Band gaps of crystals of space group I-4m2

The values in this table are calculated band gaps for 11 crystals of space group I-4m2, obtained with PBE as implemented in VASP. The mean atomic mass is not a calculated result but follows from the formula. The band gaps given here come from PBE, which usually yields values below measured gaps.

```
crystal    band gap (eV)  mean atomic mass (u)
In2TeBr4            0.00                    97
Al2Ga3Sb5           0.24                    87
Al2GaSb3            0.60                    81
Ga2InAs3            0.00                    80
PbTeS4              0.16                    77
ZnCd2SeS2           0.94                    72
Mo3H                0.00                    72
KGe3                0.00                    64
Ga3P2N              0.21                    48
ZrAl2N3             0.00                    31
AlB2P3              0.63                    24
```

No clear connection between the band gap and the mean atomic mass appears in these data.